### Change in volume per atom and distance to the site's neighbours of point defects in crystals that contain germanium

What we had here were 12 point defects in crystals that contain germanium, and for each of them we calculated the change in volume per atom and distance to the site's neighbours with PBEsol, using GPAW 26.7.0.

| crystal | crystal structure | defect | change in volume (%) | mean distance to neighbours (Å) |
|---|---|---|---|---|
| GeSn2C | R3m | Nb-doped, cell of 28 atoms | -2.03 | 2.1502 |
| Si3Ge3Sn2 | Cm | 12.5% Ga | -1.39 | 2.4484 |
| Si5Ge9 | R3m | Al-doped, cell of 42 atoms | 0.19 | 2.4486 |
| Si7Ge3 | Imm2 | 14.3% As | 1.26 | 2.4613 |
| SiGe | Cmc2_1 | 25% Ga, +2.4% biaxial strain in the (10-10) plane | 0.35 | 2.4727 |
| Si2Ge3C | P3m1 | Sb-doped, cell of 24 atoms | 3.01 | 2.5621 |
| Si3GeSn | Cm | Sb-doped, cell of 30 atoms | -0.16 | 2.5978 |
| Si4Ge7Sn | P3m1 | Sb-doped, cell of 36 atoms | 2.19 | 2.6533 |
| Pt3Ge2 | Cmcm | 8.33% Bi | 2.48 | 2.7276 |
| Ge3Sn | P-6m2 | 25% Bi | 2.50 | 2.8091 |
| Mo3Ge | Pm-3n | 16.7% W | 0.41 | 2.8548 |
| NaGe5 | P-42_1m | 10% In | 4.38 | 2.9198 |

On the whole, distance to the site's neighbours and change in volume per atom moved together here. Where the distance to the site's neighbours was larger, the change in volume per atom was mostly larger. An exception we marked was Mo3Ge with 16.7% W. Its distance to the site's neighbours of 2.8548 Å was larger than the 2.5621 Å of Sb-doped Si2Ge3C, but its change in volume per atom of 0.41 % came out smaller than the 3.01 % of Sb-doped Si2Ge3C.

We saw the same thing again with Sb-doped Si3GeSn and Si7Ge3 with 14.3% As. Of the two, Sb-doped Si3GeSn had the larger distance to the site's neighbours (2.5978 Å versus 2.4613 Å), and still it had the smaller change in volume per atom, -0.16 % versus 1.26 %. Si3Ge3Sn2 with 12.5% Ga and Si7Ge3 with 14.3% As had nearly the same distance to the site's neighbours, 2.4484 Å and 2.4613 Å, but clearly different changes in volume per atom, -1.39 % and 1.26 %.